## Crystals of the CsCl type that contain copper: elastic constant C12, density, lattice parameter a and elastic constant C11

The table covers 8 crystals of the CsCl type that contain copper. Each row gives the elastic constant C12, density, lattice parameter a and elastic constant C11 as calculated with PET-OMAD-S in UPET.

| crystal | C12 (GPa) | density (g/cm³) | a (Å) | C11 (GPa) |
|---|---|---|---|---|
| ZnCu | 121 | 8.70 | 2.909 | 125.8 |
| AlCu | 123 | 5.82 | 2.955 | 112.1 |
| CuPd | 159 | 10.87 | 2.961 | 184.9 |
| TiCu | 130 | 6.61 | 3.036 | 131.3 |
| TaCu | 206 | 13.89 | 3.080 | 154.1 |
| NbCu | 194 | 8.80 | 3.091 | 120.3 |
| ScCu | 73 | 5.45 | 3.209 | 126.0 |
| LaCu | 57 | 7.34 | 3.577 | 75.3 |

The extremes of the density are TaCu at 13.89 g/cm³ and ScCu at 5.45 g/cm³. There is a tendency for the density to be higher where the elastic constant C12 is higher. The trend breaks for AlCu and LaCu. Although AlCu has the higher elastic constant C12 of the two (123 GPa and 57 GPa), its density is lower, at 5.82 g/cm³ against 7.34 g/cm³. The same happens with TiCu and ZnCu. Although TiCu has the higher elastic constant C12, 130 GPa against 121 GPa, its density of 6.61 g/cm³ is lower than that of ZnCu, which is 8.70 g/cm³.